For 16 crystals of space group R3m that contain nitrogen, the minimum direct gap and effective hole mass were calculated at the PBE level in CP2K. The results are tabulated below. Before these calculations, all structures were relaxed with PBEsol.

```
crystal     minimum direct gap (eV)  hole mass (mₑ)
InAlN2                        0.872           0.345
InBN2                         0.879           0.346
Y2Sc2InN5                     1.192           0.421
AlGa4N5                       2.037           0.443
Y2Sc2GaN5                     1.110           0.602
Y2ScGaN4                      1.360           0.611
Sc2AlInN4                     1.609           0.611
ZnSiN2                        0.840           0.636
ScAlGa2N4                     2.000           0.683
Y2Al2Ga3N7                    1.331           0.710
ScGaN2                        2.317           0.829
Y2Al2In3N7                    1.621           0.911
ScInN2                        1.391           0.931
AlB4N5                        3.913           1.020
Al2B3N5                       3.679           1.096
CaScTlN2                      2.009           1.917
```

In most cases, the crystals with the larger effective hole mass also showed the larger minimum direct gap. The trend did not hold for Y2Al2Ga3N7 compared with AlGa4N5. Although Y2Al2Ga3N7 had the larger effective hole mass (0.710 mₑ versus 0.443 mₑ), its minimum direct gap (1.331 eV) was smaller than that of AlGa4N5 (2.037 eV). The tendency also failed for ZnSiN2 compared with Y2Sc2InN5. The effective hole mass was larger for ZnSiN2, at 0.636 mₑ against 0.421 mₑ for Y2Sc2InN5, and yet the minimum direct gap of ZnSiN2, at 0.840 eV, was smaller than the 1.192 eV of Y2Sc2InN5.